The table lists the minimum optical phonon frequency and Young's modulus of 10 crystals that contain lead, calculated with MACE-MPA-0 in MACE 0.3.16.

| crystal | min. optical phonon at Γ (cm⁻¹) | Young's modulus (GPa) |
|---|---|---|
| SrMnPbBi (I4/mmm) | 19.4 | 39.44 |
| Si5Sn2Pb (Cmm2) | 45.0 | 50.67 |
| Pb2SeS (P2_1/m) | 23.0 | 58.82 |
| Ce2CdPt2Pb (Cm) | 49.5 | 59.60 |
| Ge6SnPb (Pm) | 38.8 | 60.98 |
| HfTiPb2O6 (Imm2) | 38.5 | 130.98 |
| Nb6InPb (Pm-3) | 68.2 | 150.21 |
| ZrHfSnPb3O9 (P3m1) | 24.5 | 151.76 |
| Nb4ZnPbC2 (P-6m2) | 47.6 | 153.86 |
| TaNbAl2Pb4O12 (I4/mmm) | −66.7 | 236.85 |

The highest Young's modulus belongs to TaNbAl2Pb4O12, at 236.85 GPa, while SrMnPbBi has the lowest, at 39.44 GPa. In this table, the Young's modulus and the minimum optical phonon frequency show no clear relation. Grouping the crystals shows that the 3 which contain niobium reach a mean Young's modulus of 180.31 GPa, against 78.89 GPa for the others.

The table reports imaginary phonon frequencies with a minus sign. A structure with such a frequency is not stable in this form.